The table below lists the heat capacity at 300 K, linear thermal expansion coefficient at 300 K and formation energy of 6 crystals of space group Cmcm, all calculated with PBEsol in Quantum ESPRESSO.

| crystal | isobaric heat capacity at 300 K (J/(K·mol of atoms)) | linear thermal expansion at 300 K (×10⁻⁶/K) | formation energy (eV/atom) |
|---|---|---|---|
| Mg2Cd | 25 | 25.38 | −0.09 |
| SrSi | 24 | 13.34 | −0.52 |
| TiAl2 | 23 | 10.77 | −0.36 |
| VGaO4 | 18 | 6.37 | −2.19 |
| ZrSi | 22 | 7.12 | −1.03 |
| BaGe | 25 | 14.96 | −0.65 |

For formation energy, the extremes are Mg2Cd (−0.09 eV/atom), with the highest value, and VGaO4 (−2.19 eV/atom), with the lowest value. A higher formation energy mostly comes with a larger linear thermal expansion coefficient at 300 K in this table, though not in every case. Exceptions exist. Take TiAl2: its formation energy, −0.36 eV/atom, is higher than that of BaGe, −0.65 eV/atom. Yet its linear thermal expansion coefficient at 300 K, 10.77 ×10⁻⁶/K, is smaller than that of BaGe, 14.96 ×10⁻⁶/K.